### Band gap, electron affinity and ionisation energy across a set of films that contain sulfur

The table below lists the band gap, electron affinity and ionisation energy of 11 films that contain sulfur, all calculated with PBEsol in GPAW. The crystal structures were not relaxed with the method used for the properties but, in a preceding step, with PBE.

```
crystal              crystal structure                     film  band gap (eV)  electron affinity (eV)  ionisation energy (eV)
Zn4TeS3(10-10)                       –  13 Å, Te at the surface           0.73                   3.756                    4.49
Be2Cd2TeS3(11-20)                 P3m1                    9.8 Å           1.36                   3.778                    5.14
Cd3TeSeS(010)                     Imm2                    4.4 Å           1.60                   3.863                    5.46
PtS(101)                      P4_2/mmc                    9.2 Å           0.20                   5.276                    5.48
Zn2Cd2Hg2Te3S3(010)                  –    9 Å, S at the surface           0.67                   4.876                    5.55
Cd3Te2S(10-10)                       –   12 Å, S at the surface           0.95                   4.725                    5.67
Zn4TeSe2S(11-20)                  P3m1                    6.1 Å           2.12                   3.654                    5.77
Zn2SeS(010)                     Pmc2_1                   20.5 Å           1.52                   4.256                    5.78
ZrGeSO3(001)                         –   11 Å, S at the surface           0.98                   5.021                    6.00
ZnS(11-20)                    wurtzite                    3.8 Å           3.08                   3.290                    6.37
SiS2(110)                        I-42d                   14.0 Å           2.45                   3.991                    6.45
```

In these crystals, a larger band gap generally goes along with a smaller electron affinity. A counterexample is provided by Zn2SeS(010), whose band gap of 1.52 eV is larger than the 0.73 eV of Zn4TeS3(10-10), while its electron affinity of 4.256 eV is larger than that of Zn4TeS3(10-10), which is 3.756 eV. The two ends of the range in band gap are marked by ZnS(11-20), with 3.08 eV, and by PtS(101), with 0.20 eV.